**A table of work function and density of states near the Fermi level for films with (110) faces**

Calculations with r2SCAN, carried out in the unnamed plane-wave code, give the work function and density of states near the Fermi level of the 7 films with (110) faces listed below. The crystal structures had been relaxed beforehand with LDA.

| crystal | crystal structure | film | work function (eV) | DOS within 0.2 eV of the Fermi level (states/eV per atom) |
|---|---|---|---|---|
| MnZn3Sn2S6(110) | – | 7 Å, Sn at the surface | 3.852 | 0.104 |
| Pt2SiGe(110) | Pmc2_1 | 9.3 Å | 4.931 | 0.251 |
| Co2Ni2Pd(110) | I4mm | 7.1 Å | 4.726 | 0.873 |
| NiSiAs(110) | half-Heusler | 3.9 Å | 4.884 | 0.666 |
| MnZnS2(110) | P4/mmm | 9.8 Å | 4.029 | 0.217 |
| Fe3CoB2(110) | Fmm2 | 3.5 Å | 4.149 | 0.530 |
| TiAg(110) | P4/nmm | 8.0 Å | 3.995 | 1.083 |

Judging from these values, density of states near the Fermi level and work function are not related in any evident manner. Among these crystals, the highest density of states near the Fermi level belongs to TiAg(110) (1.083 states/eV per atom) and the lowest density of states near the Fermi level to MnZn3Sn2S6(110) (0.104 states/eV per atom).